## Calculated values of change in volume per atom and distance to the site's neighbours across point defects in crystals that contain aluminium

Using VASP 6.6.1 at the r2SCAN+D4 level, we calculated the change in volume per atom and distance to the site's neighbours of 7 point defects in crystals that contain aluminium. The results are tabulated below.

```
crystal    crystal structure                                                                 defect  change in volume (%)  mean distance to neighbours (Å)
Al2PN                    R3m                                              C-doped, cell of 28 atoms                -0.175                             2.00
GaAlN2                 I-42d                                             Zn-doped, cell of 32 atoms                 0.862                             1.99
Al2SeS                 P-6m2  Sb-doped, −2.25% biaxial strain in the (0001) plane, cell of 32 atoms                 1.916                             2.66
AlCu3Ag4                Pmm2                                                                 25% Cd                 2.412                             2.84
AlGaO3                  C2/m                                                                 25% Zn                 2.462                             1.90
Al5GaN6                 P31m                                                                16.7% C                 3.152                             1.98
Al2GaInN4                 Pm                                                                  25% C                 3.831                             2.04
```

The largest distance to the site's neighbours in the table belongs to AlCu3Ag4 with 25% Cd, at 2.84 Å, and the smallest to AlGaO3 with 25% Zn, at 1.90 Å. Within this set, knowing the distance to the site's neighbours of a crystal says little about its change in volume per atom.